The table lists the longitudinal speed of sound, density, bulk modulus and Poisson's ratio of 16 crystals that contain indium, calculated with PBEsol in the unnamed code.

```
crystal	structure	longitudinal speed of sound (km/s)	density (g/cm³)	bulk modulus (GPa)	Poisson's ratio
Sc3InO6	R3	7.6	4.854	181.41	0.314
TiInN2	P4/nmm	7.3	7.164	210.63	0.242
YSc2InO6	R3	7.1	5.186	167.92	0.321
In5BN6	P31m	6.0	6.936	157.56	0.308
AlIn2BP4	Cm	5.8	4.033	82.26	0.284
InPd6Sn	Fm-3m	4.6	11.560	176.41	0.363
Al4In2Sb4AsP	Cm	4.4	4.560	54.14	0.288
InCuSeS	Pmm2	4.4	5.373	69.63	0.344
GaInAg2S4	I-4	4.3	4.903	67.57	0.373
GaIn2As3	P3m1	4.2	5.503	58.63	0.283
InCu2Au	P4/mmm	3.9	12.115	138.22	0.381
In2SeS	P4/nmm	3.8	6.103	61.83	0.357
ScIn3	Cu3Au type	3.7	7.330	65.55	0.319
In2GeTe	I-42d	3.5	5.533	41.84	0.302
In2Ag2Te3Se	Fmm2	3.3	5.981	46.76	0.364
In2TeS2	Cc	2.9	4.871	24.33	0.268
```

Bulk modulus and longitudinal speed of sound tend to rise together in this table. InCu2Au and Al4In2Sb4AsP do not fit. The bulk modulus is higher for InCu2Au (138.22 GPa against 54.14 GPa), while the longitudinal speed of sound of InCu2Au is lower (3.9 km/s against 4.4 km/s). The trend fails for InPd6Sn and In5BN6 as well: although InPd6Sn has the higher bulk modulus of the two (176.41 GPa, compared with 157.56 GPa for In5BN6), its longitudinal speed of sound of 4.6 km/s is lower than the 6.0 km/s of In5BN6.